# Minimum direct gaps of crystals of space group P2_1/m

Calculated values of the minimum direct gaps for 10 crystals of space group P2_1/m are summarized below. The calculations used HSE06@PBE as implemented in GPAW. The crystal structures had been relaxed with PBEsol before these calculations. The column for the mean atomic mass is derived from the formula rather than from the calculations.

| crystal | mean atomic mass (u) | minimum direct gap (eV) |
|---|---|---|
| AgBi2S3Br | 100 | 2.0 |
| ZnSnO2 | 54 | 2.2 |
| Cs2HfS3 | 90 | 2.5 |
| Ag2CO3 | 46 | 2.6 |
| ZrSi2N4 | 29 | 3.3 |
| BaZrAl2O6 | 38 | 4.4 |
| PbSO3 | 57 | 4.4 |
| KHS | 24 | 4.5 |
| CdSO3 | 38 | 4.9 |
| K2BiPCO7 | 37 | 5.4 |

The largest minimum direct gap in the table belongs to K2BiPCO7 (5.4 eV), and the smallest to AgBi2S3Br (2.0 eV). In general, the mean atomic mass is lower where the minimum direct gap is larger, with some exceptions. Compared with ZrSi2N4, CdSO3 has a larger minimum direct gap (4.9 eV versus 3.3 eV) but a mean atomic mass that is higher (38 u versus 29 u), contrary to the general tendency.